Surface energy and mean nearest-neighbour distance of films with (001) faces

Using PBEsol in GPAW, we calculated the surface energy and mean nearest-neighbour distance of 9 films with (001) faces, and the results are listed below.

| crystal | crystal structure | film | surface energy (J/m²) | mean nearest-neighbour distance (Å) |
|---|---|---|---|---|
| TiO2(001) | I4_1/amd | 4.8 Å | 1.21 | 1.9200 |
| Ta2VC3(001) | Immm | 9.2 Å | 3.81 | 2.1148 |
| IrSi(001) | Pnma | 6.3 Å | 2.42 | 2.3762 |
| W3Si5Ge(001) | C2 | 6.6 Å | 2.27 | 2.5209 |
| GaAu(001) | Pnma | 6.3 Å | 0.99 | 2.5871 |
| WSiGe(001) | C2/m | 12.1 Å | 1.59 | 2.5922 |
| Ta2NbGe6(001) | C222 | 20.2 Å | 2.06 | 2.6232 |
| MgCuAs(001) | P4/nmm | 6.2 Å | 0.66 | 2.6443 |
| CaTe(001) | rock salt | 9.4 Å | 0.36 | 3.1051 |

At the top end of the surface energy range sits Ta2VC3(001) with 3.81 J/m², and at the bottom end sits CaTe(001) with 0.36 J/m². A larger mean nearest-neighbour distance mostly comes with a lower surface energy in this table, though not in every case. Counterexample: W3Si5Ge(001), mean nearest-neighbour distance 2.5209 Å, surface energy 2.27 J/m², against TiO2(001), mean nearest-neighbour distance 1.9200 Å, surface energy 1.21 J/m². The mean nearest-neighbour distance is larger for W3Si5Ge(001), the surface energy higher. Ta2NbGe6(001) and MgCuAs(001) have nearly the same mean nearest-neighbour distance (2.6232 Å and 2.6443 Å), but their surface energy differs clearly: 2.06 J/m² against 0.66 J/m².